Point defects in crystals that contain copper: calculated substitution energy and density of states near the Fermi level

We report the substitution energy and density of states near the Fermi level of 13 point defects in crystals that contain copper, calculated at the PBE level with VASP.

```
crystal     crystal structure                                                               defect  substitution energy (eV)  DOS within 0.4 eV of the Fermi level (states/eV per atom)
Ba2YCu3O8              P4/mmm                                           Cs-doped, cell of 28 atoms                      5.32                                                       0.61
LaCu2Ge2               I4/mmm                                           Zn-doped, cell of 25 atoms                      0.74                                                       0.34
Al4Cu3                   C2/m                                           Cd-doped, cell of 35 atoms                      0.68                                                       0.35
Cu2Sb                  P4/nmm  Ag-doped, −1.5% biaxial strain in the (001) plane, cell of 24 atoms                      0.44                                                       0.31
TiGaCu6                P4/mmm                                           Li-doped, cell of 32 atoms                      0.27                                                       0.66
CuAsS                    Pnma                                           Ni-doped, cell of 24 atoms                      0.06                                                       0.19
In4CuAg                  I422                                           Mg-doped, cell of 24 atoms                      0.01                                                       0.38
Cu3AuSn4                 P2/m                                           In-doped, cell of 32 atoms                     −0.02                                                       0.36
Cu3SbSe4                I-42m                                           Br-doped, cell of 32 atoms                     −0.24                                                       0.44
Zn2NiCu                  Pmmm  Pd-doped, −2.4% biaxial strain in the (010) plane, cell of 32 atoms                     −0.43                                                       0.37
AlCu3Ag3Sn                 Pm                                           Pd-doped, cell of 32 atoms                     −0.88                                                       0.29
LuCu5                   F-43m                                           Pd-doped, cell of 24 atoms                     −1.07                                                       0.49
CoCuSi4                  R-3m                                           Pd-doped, cell of 24 atoms                     −1.10                                                       0.29
```

The density of states near the Fermi level is highest for Li-doped TiGaCu6, at 0.66 states/eV per atom, and lowest for Ni-doped CuAsS, at 0.19 states/eV per atom. No clear relationship between the density of states near the Fermi level and the substitution energy emerges from this table. Defect energies are given for neutral defects, taking the pure elements as the reservoirs for exchanged atoms.